Below you find the mean nearest-neighbour distance and Debye temperature for 10 crystals that contain calcium. The numbers are calculated values. We used PET-OMAD-S in UPET 0.3.1.

```
crystal,mean nearest-neighbour distance (Å),elastic Debye temperature (K)
CaMgO2 (R-3m),2.2175,717.8
CsCaF3 (cubic perovskite),2.4312,335.5
SrCaRu4P4 (Cmmm),2.4853,403.7
SrCa2SbN (P4/mmm),2.6430,382.6
Ba2CaBiN (P4/mmm),2.8192,238.7
Ca2MgSe3 (P-3m1),2.8387,332.9
Ca2Mg4Bi3P (P3m1),2.8564,239.5
Ca4Se3S (Pm-3m),2.9050,349.0
Ca2MgTe3 (P-3m1),3.0522,259.3
CaHg (CsCl type),3.2202,189.2
```

- The largest mean nearest-neighbour distance belongs to CaHg (3.2202 Å). The smallest mean nearest-neighbour distance belongs to CaMgO2 (2.2175 Å).
- In most cases a higher Debye temperature goes with a smaller mean nearest-neighbour distance.
- Compare Ca4Se3S with Ba2CaBiN. The Debye temperature is 349.0 K for Ca4Se3S and 238.7 K for Ba2CaBiN. By the tendency, you would expect the opposite of what we find: the mean nearest-neighbour distance of Ca4Se3S is larger, 2.9050 Å against 2.8192 Å.